Mean nearest-neighbour distance and density in a set of crystals that contain tin

Here are 11 crystals that contain tin. The columns show mean nearest-neighbour distance and density. These are calculated values. The method is MACE-MPA-0+D3(BJ), and the program is MACE 0.3.16. The mean atomic mass is not a calculated result. It follows from the formula.

| crystal | mean atomic mass (u) | mean nearest-neighbour distance (Å) | density (g/cm³) |
|---|---|---|---|
| MgCu2SnTe4 (I-4) | 98 | 2.6168 | 5.513 |
| Sn3Se2S4 (P-3m1) | 71 | 2.6105 | 5.016 |
| Hg2SnSe4 (I-4) | 119 | 2.6084 | 7.027 |
| HfSn3S8 (P-3m1) | 66 | 2.5593 | 4.904 |
| PtSn2S6 (C2/m) | 69 | 2.4734 | 5.478 |
| KLaHfSnO6 (P4/mmm) | 57 | 2.1991 | 6.934 |
| Sn3N4 (Fd-3m) | 59 | 2.1100 | 7.525 |
| TiSnPb2O6 (P4mm) | 68 | 2.0609 | 8.389 |
| HfSnO4 (Pmc2_1) | 60 | 1.9850 | 5.572 |
| Si2GeSnO8 (Imm2) | 31 | 1.8090 | 5.507 |
| SnSiO4 (P6_3) | 35 | 1.6794 | 3.063 |

MgCu2SnTe4 has the largest mean nearest-neighbour distance in the table, at 2.6168 Å. SnSiO4 has the smallest, at 1.6794 Å. Compare the mean nearest-neighbour distance with the mean atomic mass. Crystals with a larger mean nearest-neighbour distance mostly have a higher mean atomic mass too. This is a tendency, not a rule.

An exception is KLaHfSnO6 compared with TiSnPb2O6. Its mean nearest-neighbour distance is larger: 2.1991 Å versus 2.0609 Å. Its mean atomic mass is lower: 57 u versus 68 u. A similar mean nearest-neighbour distance does not mean a similar mean atomic mass. Sn3Se2S4 has 2.6105 Å and Hg2SnSe4 has 2.6084 Å. Yet their mean atomic mass values are 71 u and 119 u.